### Calculated band gaps of crystals that contain selenium

Listed below are the band gaps of 13 crystals that contain selenium, as calculated with WC in Quantum ESPRESSO. All structures were first relaxed with PBE+D3(BJ), and these relaxed structures were used here. Unlike the other columns, the mean atomic mass was not calculated but taken from the formula.

```
crystal            band gap (eV)  mean atomic mass (u)
WMoSe3S (P3m1)              0.66                    91
Sc2Sb2Te3Se3 (Cm)           0.80                    95
ZrWSe3S (P3m1)              0.00                    91
HfTaSe2S2 (P3m1)            0.00                    97
Mo3SnSe4S4 (Pmm2)           0.00                    71
HfSeS (P2_1/m)              0.50                    97
TiWSe3S (P3m1)              0.00                    83
MoSe2 (P6_3/mmc)            0.69                    85
InSe (P6_3/mmc)             0.31                    97
Re3SnSe4S4 (Pmm2)           0.00                    93
ZrPtSe4 (P-3m1)             0.00                   100
Bi2Sb2Te3Se3 (Cm)           0.15                   128
GaInSe2 (P-6m2)             0.28                    86
```

Knowing the band gap of a crystal here says little about its mean atomic mass.

Compared with measurements, band gaps from WC are usually too small.